This table presents the mean nearest-neighbour distance and band gap of 12 crystals of space group R3. The values were computed with PBE using CP2K.

```
crystal    mean nearest-neighbour distance (Å)  band gap (eV)
Ni4Si3Ge                                 2.387           0.00
InFe2BiO6                                2.032           0.88
MgZnSi2O6                                1.836           4.17
NiPt3Si4                                 2.406           0.00
ScAl3O6                                  1.899           5.09
TaWMoN3                                  2.192           0.00
Li2TaVS6                                 2.309           0.51
LuGaIn2O6                                2.089           1.78
Al2GeSnO6                                1.956           1.22
Na2HfMoO6                                2.047           1.68
Ni3PtSi4                                 2.388           0.00
Sn3PO4F3                                 1.877           3.89
```

The mean nearest-neighbour distance ranges from 1.836 Å for MgZnSi2O6 to 2.406 Å for NiPt3Si4. A larger mean nearest-neighbour distance is usually accompanied by a smaller band gap in this table. An exception is LuGaIn2O6 compared with InFe2BiO6. Its mean nearest-neighbour distance is larger: 2.089 Å versus 2.032 Å. Its band gap is larger: 1.78 eV versus 0.88 eV.